**Table of densities of states near the Fermi level for crystals that contain vanadium**

Listed are 7 crystals that contain vanadium with their densities of states near the Fermi level, as calculated with PBE in SIESTA 5.4.2. Before these calculations, the structures were relaxed with PBEsol. Unlike the other quantities, the mean atomic mass is taken from the formula rather than calculated.

\begin{tabular}{lrrr}
\hline
crystal & structure & DOS within 0.2 eV of the Fermi level (states/eV per atom) & mean atomic mass (u) \\
\hline
Nb3V2N5 & Amm2 & 0.144 & 45.06 \\
Hf3VN4 & Pm-3m & 0.387 & 80.31 \\
VSi2 & Fddd & 0.484 & 35.70 \\
NbVS4 & P2/m & 0.563 & 45.35 \\
Ta2V3CN4 & I4/mmm & 0.617 & 58.28 \\
VNiPt & Pmmm & 0.795 & 101.57 \\
V3Au & Pm-3n & 1.761 & 87.45 \\
\hline
\end{tabular}

A higher mean atomic mass tends to go with a higher density of states near the Fermi level. The tendency does not hold for Hf3VN4 and NbVS4: the mean atomic mass of Hf3VN4 is higher (80.31 u against 45.35 u), while its density of states near the Fermi level is lower (0.387 states/eV per atom against 0.563 states/eV per atom). V3Au has the highest density of states near the Fermi level in the table, at 1.761 states/eV per atom, and Nb3V2N5 the lowest, at 0.144 states/eV per atom. The mean density of states near the Fermi level is 0.383 states/eV per atom for the 3 crystals that contain nitrogen and 0.901 states/eV per atom for the remainder.